# Values of mean nearest-neighbour distance, transverse speed of sound and shear modulus across crystals that contain phosphorus

This table holds the mean nearest-neighbour distance, transverse speed of sound and shear modulus for 18 crystals that contain phosphorus. None of it is measured: the numbers were computed with GFN1-xTB, using tblite 0.8.0.

| crystal | mean nearest-neighbour distance (Å) | transverse speed of sound (km/s) | shear modulus (GPa) |
|---|---|---|---|
| B6PN5 (P31m) | 1.62 | 9.14 | 279.9 |
| B4P3N (Cm) | 1.80 | 6.80 | 138.3 |
| Al3As2P (Cc) | 2.38 | 3.07 | 31.8 |
| Al3GaAs2P2 (Pm) | 2.39 | 3.14 | 33.9 |
| Al5GaAs3P3 (P31m) | 2.39 | 3.17 | 33.4 |
| Al4SbAsP2 (R3m) | 2.39 | 2.21 | 16.8 |
| Al4GaAsP4 (I-4) | 2.40 | 3.55 | 36.5 |
| Al6As5P (Pm) | 2.40 | 2.84 | 29.4 |
| Al7GaP8 (Pm) | 2.40 | 3.90 | 37.1 |
| Al8GaInP10 (Cm) | 2.41 | 3.61 | 34.9 |
| Al4SbP3 (P-43m) | 2.41 | 3.21 | 31.1 |
| AlGa2In3P6 (P31m) | 2.44 | 2.80 | 31.6 |
| Al2Ga4SbAs3P2 (Cm) | 2.44 | 2.58 | 29.2 |
| Ga3InP4 (P3m1) | 2.45 | 2.99 | 35.8 |
| Ga2InP3 (P6_3mc) | 2.45 | 2.93 | 35.0 |
| Ga3AsP2 (I-4m2) | 2.45 | 2.91 | 35.3 |
| Ga5In3P8 (P3m1) | 2.46 | 2.86 | 33.7 |
| In7As6P (R3) | 2.61 | 1.58 | 13.6 |

The highest transverse speed of sound belongs to B6PN5, with 9.14 km/s, and the lowest transverse speed of sound to In7As6P, with 1.58 km/s. If you sort by shear modulus, you will see the transverse speed of sound climb along with it for most of the crystals, though not for every one. Take Ga3AsP2 (shear modulus 35.3 GPa, transverse speed of sound 2.91 km/s) and Al4SbP3 (shear modulus 31.1 GPa, transverse speed of sound 3.21 km/s). The first has the higher shear modulus, but its transverse speed of sound is lower, which goes against the trend.